Calculations with PW91 in GPAW 26.7.0 provide the formation energy and mean nearest-neighbour distance of the 10 crystals that contain zirconium compiled below.

| crystal | formation energy (eV/atom) | mean nearest-neighbour distance (Å) |
|---|---|---|
| Zr4Se3S (Pm-3m) | -1.119 | 2.7102 |
| Zr3HfSe8 (P-4m2) | -1.100 | 2.6881 |
| ZrTaSi2 (P4/mmm) | -0.362 | 2.6239 |
| Zr3HfS8 (P-4m2) | -1.382 | 2.5468 |
| ZrO2 (fluorite) | -3.454 | 2.2071 |
| ZrSiGeC (R3m) | -0.031 | 2.1019 |
| Zr3HfO8 (P-4m2) | -3.487 | 2.0713 |
| ZrSiC2 (P3m1) | -0.098 | 1.9904 |
| ZrSiC2 (P6_3mc) | -0.060 | 1.9634 |
| ZrSiO4 (Cmmm) | -2.858 | 1.8689 |

Among the entries, the highest formation energy belongs to ZrSiGeC, at -0.031 eV/atom, and the lowest to Zr3HfO8, at -3.487 eV/atom. The table reveals no consistent connection between formation energy and mean nearest-neighbour distance.